# Overview of crystals that contain arsenic with calculated effective electron mass, effective hole mass, formation energy and band gap

We calculate the effective electron mass, effective hole mass, formation energy and band gap of 8 crystals that contain arsenic with r2SCAN+D3(BJ), using GPAW, and collect the values in the table below.

| crystal | electron mass (mₑ) | hole mass (mₑ) | formation energy (eV/atom) | band gap (eV) |
|---|---|---|---|---|
| AlB4As2N3 (Cm) | 0.5 | 0.479 | −0.3597 | 0.9 |
| TiZnAs2S8 (C2) | 1.0 | 1.007 | −0.5455 | 0.6 |
| Al4Sb3As (P3m1) | 0.2 | 0.263 | −0.2912 | 0.8 |
| Al2GaSbAs2 (I-4m2) | 0.2 | 0.199 | −0.3945 | 1.4 |
| Al2GaAs2P (I-4m2) | 0.3 | 0.271 | −0.5859 | 1.7 |
| AsCl3 (P2_12_12_1) | 1.1 | 3.410 | −0.8774 | 4.1 |
| Al3InAs2P2 (P3m1) | 0.3 | 0.300 | −0.5555 | 1.2 |
| Al3Sb2As (P3m1) | 0.1 | 0.226 | −0.3209 | 0.9 |

The table shows a tendency for the band gap to decrease as the formation energy increases. Al3Sb2As departs from this tendency: its formation energy is higher than that of TiZnAs2S8 (−0.3209 eV/atom against −0.5455 eV/atom), yet its band gap is larger (0.9 eV against 0.6 eV). AsCl3 has the largest band gap in the table, at 4.1 eV, and TiZnAs2S8 the smallest, at 0.6 eV.